Tabulated lattice parameter b, density and volume per atom for crystals of space group Cmm2

Here we turn to 6 crystals of space group Cmm2. Their lattice parameter b, density and volume per atom, as listed in the table, come from calculations with LDA performed in SIESTA. Unlike the other columns, the mean atomic mass requires no calculation, since it is fixed by the formula. With LDA, volumes usually come out a little too small, and densities a little too high as a result. Some of the crystals considered here exist only on paper. The calculations say nothing about whether each can be made.

| crystal | b (Å) | density (g/cm³) | volume per atom (Å³) | mean atomic mass (u) |
|---|---|---|---|---|
| V2WMoSi8 | 7.75 | 6.6 | 12.759 | 50.53 |
| Nb2WMoSi8 | 7.95 | 7.0 | 13.684 | 57.52 |
| TiIr2WO8 | 6.65 | 9.8 | 10.517 | 62.01 |
| Ta2WMoSi8 | 7.92 | 8.8 | 13.619 | 72.20 |
| Mg3Zn2Hg3Se8 | 8.42 | 5.8 | 25.718 | 89.83 |
| FeCo2Ni2W3 | 7.26 | 14.6 | 11.966 | 105.33 |

- The highest density in the table, 14.6 g/cm³, belongs to FeCo2Ni2W3, whereas Mg3Zn2Hg3Se8 has the lowest, 5.8 g/cm³.
- Broadly speaking, lattice parameter b and density move in opposite directions: the crystals whose lattice parameter b is larger mostly show a lower density.
- A comparison of Nb2WMoSi8 with V2WMoSi8 runs the other way. With 7.95 Å against 7.75 Å, the lattice parameter b of Nb2WMoSi8 is larger, while its density, 7.0 g/cm³ against 6.6 g/cm³, is higher.
- A clear trend appears in V2WMoSi8 6.6 g/cm³, Nb2WMoSi8 7.0 g/cm³, Ta2WMoSi8 8.8 g/cm³: with each step down the group, the density increases.